### Computed values of density of states near the Fermi level and change in volume per atom for point defects in crystals that contain copper

The table below lists the density of states near the Fermi level and change in volume per atom of 14 point defects in crystals that contain copper, all of which I calculated with LDA in Quantum ESPRESSO.

| crystal | crystal structure | defect | DOS within 0.4 eV of the Fermi level (states/eV per atom) | change in volume (%) |
|---|---|---|---|---|
| Al2Cu | I4/mcm | 25% Sb | 0.31 | 10.6 |
| CuSn | NiAs type | 25% Au | 0.32 | 5.5 |
| AlNiCu2 | P2/m | 25% Au, +3.6% biaxial strain in the (010) plane | 0.45 | 3.9 |
| Cu2Ru3Mo | P-6m2 | 16.7% Au | 0.94 | 2.2 |
| AlCuPt2 | P4/mmm | In-doped, cell of 32 atoms | 0.21 | 1.5 |
| ZnCuO2 | P-4m2 | 25% Ga, +1% biaxial strain in the (001) plane | 0.52 | 0.7 |
| Hf2Cu | I4/mmm | 25% Zr, −0.8% biaxial strain in the (001) plane | 0.62 | 0.6 |
| NiCu9Pt2 | P4/mmm | 5.56% Mn | 0.43 | 0.6 |
| CuS | Cmcm | 16.7% P | 0.40 | 0.1 |
| TiNiCu | I4mm | Fe-doped, cell of 27 atoms | 0.53 | 0.0 |
| CuPt | P3m1 | 16.7% Co | 0.72 | −0.4 |
| Ga2Cu | P4/mmm | 25% Si | 0.25 | −0.7 |
| CuO | P4_2/mmc | 25% N | 0.45 | −1.5 |
| CuAu2Sn3 | Cmc2_1 | 16.7% As | 0.36 | −2.0 |

Of all the crystals in the table, Al2Cu with 25% Sb has the largest change in volume per atom (10.6 %) and CuAu2Sn3 with 16.7% As the smallest (−2.0 %). As far as this table shows, the density of states near the Fermi level does not follow the change in volume per atom in any obvious way. For the 3 crystals that contain aluminium, I got a mean change in volume per atom of 5.3 %, compared with 0.5 % for all other crystals in the table.